Crystals that contain bromine and their effective electron mass and mean nearest-neighbour distance

This table presents the effective electron mass and mean nearest-neighbour distance of 9 crystals that contain bromine. The values were computed with MS2 using VASP.

```
crystal      structure  electron mass (mₑ)  mean nearest-neighbour distance (Å)
CsSnIBrCl         Pmmm               0.065                                3.126
KTlBr2           P-3m1               0.427                                3.316
KAs4BrO6        P6/mmm               0.377                                2.073
Ca6As3BrCl2       P31m               0.342                                2.849
CsSnBrCl2       P4/mmm               0.116                                3.038
Bi4Se4I3Br          Pm               0.333                                2.878
In3I2Br          P-6m2               0.392                                3.379
BiSeBr            Pnma               0.422                                2.845
CsBr         CsCl type               0.334                                3.749
```

The mean nearest-neighbour distance and the effective electron mass show no evident connection across these crystals. Those 3 crystals in the table that contain caesium average 0.172 mₑ in effective electron mass, while the others average 0.382 mₑ.